### A table of crystals of space group R-3m that contain lead with their formation energy and mean nearest-neighbour distance

We start from a table of 9 crystals of space group R-3m that contain lead. The columns give the formation energy and mean nearest-neighbour distance, which were obtained from PET-OMat-S calculations run in UPET.

```
crystal     formation energy (eV/atom)  mean nearest-neighbour distance (Å)
Ge2Pb3S5                         -0.39                                 2.85
HgPb3S4                          -0.39                                 2.93
CdPb3Se2S2                       -0.53                                 2.97
SnPb4S5                          -0.53                                 2.98
ZnPbTe2                          -0.28                                 3.01
HgPb3Se4                         -0.42                                 3.04
CdPbTe2                          -0.35                                 3.13
HgPbTe2                          -0.18                                 3.15
ThPb                             -0.16                                 3.47
```

- The largest mean nearest-neighbour distance in the table belongs to ThPb (3.47 Å). The smallest belongs to Ge2Pb3S5 (2.85 Å).
- Comparing the columns, crystals with a higher formation energy mostly have a larger mean nearest-neighbour distance as well.
- Compare Ge2Pb3S5 and SnPb4S5. Ge2Pb3S5 has the higher formation energy, -0.39 eV/atom against -0.53 eV/atom. But its mean nearest-neighbour distance, 2.85 Å, is smaller than the 2.98 Å of SnPb4S5.
- In the sequence ZnPbTe2 3.01 Å, CdPbTe2 3.13 Å, HgPbTe2 3.15 Å, only one element is replaced by the next one down its group, and each step raises the mean nearest-neighbour distance.